A table of crystals that contain niobium and their densities of states near the Fermi level

For a first look at crystals that contain niobium, the table shows the densities of states near the Fermi level of 7 of them, as calculated with optPBE-vdW in VASP 6.6.1. The crystal structures themselves come from an earlier relaxation with r2SCAN, a separate method. Unlike the other columns, the mean atomic mass is not calculated from the crystal structure but from the formula alone.

\begin{tabular}{lrr}
\hline
crystal & DOS within 0.2 eV of the Fermi level (states/eV per atom) & mean atomic mass (u) \\
\hline
Nb5W2 (I4/mmm) & 0.96 & 119 \\
Nb2V2CN3 (P3m1) & 0.55 & 43 \\
Ta2Nb2CN3 (P3m1) & 0.53 & 75 \\
Nb4N3 (I4/mmm) & 0.40 & 59 \\
Nb2Mo2CN3 (P3m1) & 0.27 & 54 \\
Nb2W2CN3 (P3m1) & 0.27 & 76 \\
Hf2NbVN4 (Cm) & 0.25 & 70 \\
\hline
\end{tabular}

In this table, the mean atomic mass and the density of states near the Fermi level are not related in any clear way. The density of states near the Fermi level runs from 0.25 states/eV per atom for Hf2NbVN4 up to 0.96 states/eV per atom for Nb5W2.